# Table of volume per atom and density for crystals of space group I-4

For 11 crystals of space group I-4, the table gives the volume per atom and density as calculated with PET-OMat-S in UPET.

<table>
<tr><th>crystal</th><th>volume per atom (Å³)</th><th>density (g/cm³)</th></tr>
<tr><td>Hg2GeSe4</td><td>28.3</td><td>6.61</td></tr>
<tr><td>CuAgHgSnSe4</td><td>27.2</td><td>6.15</td></tr>
<tr><td>AlInCuAuTe4</td><td>31.1</td><td>6.09</td></tr>
<tr><td>AlGaCu2Te4</td><td>28.1</td><td>5.42</td></tr>
<tr><td>ZnGa2Te4</td><td>31.7</td><td>5.35</td></tr>
<tr><td>Si4GePbN8</td><td>11.2</td><td>5.32</td></tr>
<tr><td>Zn4TeSe2S</td><td>24.1</td><td>4.99</td></tr>
<tr><td>ZnGa2Se4</td><td>25.1</td><td>4.92</td></tr>
<tr><td>ZrSi4GeN8</td><td>11.0</td><td>4.18</td></tr>
<tr><td>MgSi2GeN4</td><td>11.7</td><td>3.72</td></tr>
<tr><td>ZnGa2S4</td><td>21.6</td><td>3.65</td></tr>
</table>

In most cases, a larger volume per atom goes together with a higher density. Compare ZnGa2Te4 with CuAgHgSnSe4: ZnGa2Te4 has the larger volume per atom, 31.7 Å³ against 27.2 Å³, while its density of 5.35 g/cm³ is lower than the 6.15 g/cm³ of CuAgHgSnSe4. A further case is ZnGa2Se4, which has a larger volume per atom than Si4GePbN8 (25.1 Å³ and 11.2 Å³) but a density that is lower than the one for Si4GePbN8 (4.92 g/cm³ versus 5.32 g/cm³). Density is mass per volume, which for a crystal means the mean atomic mass divided by the volume per atom. With u and Å³ as units, we multiply by 1.6605 to reach g/cm³. Along ZnGa2S4 3.65 g/cm³, ZnGa2Se4 4.92 g/cm³, ZnGa2Te4 5.35 g/cm³, where one element moves down its group, the density rises step by step. On average, the density comes to 5.89 g/cm³ for the 3 crystals that contain copper and to 4.84 g/cm³ for the rest. Hg2GeSe4 shows the highest density in the table, at 6.61 g/cm³, while ZnGa2S4 has the lowest, at 3.65 g/cm³.